# Calculated surface energy and mean nearest-neighbour distance for films that contain sulfur

We calculated surface energy and mean nearest-neighbour distance for 16 films that contain sulfur with PET-OMat-S, using UPET 0.3.1. The table gives the results.

| crystal | crystal structure | film | surface energy (J/m²) | mean nearest-neighbour distance (Å) |
|---|---|---|---|---|
| Zn3HgS4(010) | Cm | 3.9 Å | 0.21 | 2.3000 |
| Mg4Se3S(11-20) | P-6m2 | 6.7 Å | 0.41 | 2.5260 |
| BaTaS3(10-10) | P6_3/mmc | 12.0 Å | 0.16 | 2.6356 |
| CuAgAs2S2(100) | Pmn2_1 | 3.8 Å | 0.25 | 2.2680 |
| GaInS3(010) | Cm | 5.8 Å | 0.36 | 2.2803 |
| ZrSO(100) | P4/nmm | 3.6 Å | 0.29 | 2.2699 |
| BaS(110) | rock salt | 20.2 Å | 0.64 | 3.1463 |
| ZnBe3Se2S2(11-20) | R3m | 7.2 Å | 0.29 | 2.1382 |
| ZnS(10-10) | P6_3mc | 7.8 Å | 0.73 | 2.2385 |
| PbS(001) | rock salt | 17.7 Å | 0.15 | 2.7851 |
| ZnBeS2(11-20) | R3m | 9.0 Å | 0.38 | 2.1333 |
| MgS(10-10) | P6_3mc | 10.3 Å | 0.65 | 2.3917 |
| Pb2SeS(110) | P4/mmm | 6.0 Å | 0.09 | 2.7562 |
| NaYbS2(11-20) | R-3m | 5.8 Å | 0.90 | 2.6570 |
| ZnHgS2(10-10) | P6_3mc | 10.2 Å | 0.26 | 2.3683 |
| KBiS2(10-10) | R-3m | 6.0 Å | 0.65 | 2.7523 |

The mean nearest-neighbour distance is largest for BaS(110), at 3.1463 Å, and smallest for ZnBeS2(11-20), at 2.1333 Å. Across these crystals, the surface energy gives no clear indication of the mean nearest-neighbour distance. For BaS(110) and MgS(10-10), the surface energy is nearly equal (0.64 J/m², 0.65 J/m²), whereas the mean nearest-neighbour distance is clearly not (3.1463 Å, 2.3917 Å).